# Point defects in crystals that contain aluminium: change in volume per atom and distance to the site's neighbours

For 10 point defects in crystals that contain aluminium we calculated the change in volume per atom and distance to the site's neighbours with CHGNet 0.3.0, using the chgnet package. The results are collected in the table below.

```
crystal    crystal structure                                           defect  change in volume (%)  mean distance to neighbours (Å)
Ti2AlC              P6_3/mmc                                           25% Zn                 -0.11                            2.974
Al2CuIr               P4/mmm                                         6.25% Zn                  0.10                            2.616
AlGa4As5                Imm2                       Ge-doped, cell of 30 atoms                  0.69                            2.512
Al4As3P                 Amm2                       Ge-doped, cell of 64 atoms                  0.62                            2.496
Ti8Al4CN3              P-3m1                                          11.1% O                 -0.07                            2.112
GaAlN2                  P3m1  25% O, +0.5% biaxial strain in the (0001) plane                  4.62                            2.080
LaYAl2O6                 R32                       Mg-doped, cell of 40 atoms                  1.53                            2.032
Al2CoO4               spinel                       Zn-doped, cell of 28 atoms                 -0.27                            1.973
Mn3AlC                 Pm-3m                                            25% B                  1.23                            1.936
Al2GaB2N5                R3m                       Si-doped, cell of 40 atoms                 -0.62                            1.745
```

Within this set, the distance to the site's neighbours does not vary with the change in volume per atom in any systematic way. At 4.62 %, the change in volume per atom of GaAlN2 with 25% O is the largest in the set. The smallest value, -0.62 %, belongs to Si-doped Al2GaB2N5.